This memo covers 7 crystals of space group P6/mmm. Their density of states near the Fermi level and Fermi velocity were calculated with FLEUR MaX-R8.1 using PBE, and the results are tabulated below. Before these calculations, all structures had been relaxed using LDA.

<table>
<tr><th>crystal</th><th>DOS within 0.2 eV of the Fermi level (states/eV per atom)</th><th>mean Fermi velocity (×10⁵ m/s)</th></tr>
<tr><td>Ta</td><td>1.0</td><td>4.530</td></tr>
<tr><td>Zr</td><td>0.9</td><td>3.469</td></tr>
<tr><td>Ti</td><td>0.9</td><td>2.458</td></tr>
<tr><td>Hf</td><td>0.8</td><td>3.784</td></tr>
<tr><td>LaGe2</td><td>0.7</td><td>5.231</td></tr>
<tr><td>YGe2</td><td>0.5</td><td>7.061</td></tr>
<tr><td>SrGe2</td><td>0.4</td><td>6.975</td></tr>
</table>

The Fermi velocity ranges from 2.458 ×10⁵ m/s for Ti to 7.061 ×10⁵ m/s for YGe2. Broadly, density of states near the Fermi level and Fermi velocity move in opposite directions: where the density of states near the Fermi level is higher, the Fermi velocity is usually lower. Compare Ta with Zr: density of states near the Fermi level 1.0 states/eV per atom against 0.9 states/eV per atom, Fermi velocity 4.530 ×10⁵ m/s against 3.469 ×10⁵ m/s. Here the higher density of states near the Fermi level comes with a higher Fermi velocity, contrary to the tendency. Splitting the table, the 3 crystals that contain germanium give a mean Fermi velocity of 6.422 ×10⁵ m/s and the others 3.560 ×10⁵ m/s.